**Calculated band gap and maximum atomic spin moment for crystals of space group R-3m that contain oxygen**

For 12 crystals of space group R-3m that contain oxygen, the table gives the band gap and maximum atomic spin moment as calculated in SIESTA 5.4.2 at the PBEsol level. Before the calculations, each structure was relaxed using PBE. Mean atomic masses need no calculation of the kind above. They are read off the chemical formula.

```
crystal     band gap (eV)  mean atomic mass (u)  max. spin moment of an atom (μB)
CrAuO2               0.49                 70.24                              2.83
CdNiO2               0.00                 50.78                              1.53
CrAgO2               0.28                 47.97                              2.81
ZnNiO2               0.52                 39.02                              1.54
NiCu5O8              0.00                 36.03                              0.00
MnO                  0.83                 35.47                              4.39
Mn3Fe3O8             0.00                 32.88                              4.32
CaNiO2               1.07                 32.69                              1.51
Mn3Cr3O8             0.00                 32.06                              4.49
MgNiO2               0.88                 28.75                              1.54
Li4MnCo3O8           0.00                 24.22                              2.29
Li2MgMn3O8           0.85                 23.64                              2.74
```

The band gap does not follow the maximum atomic spin moment in any clear way here.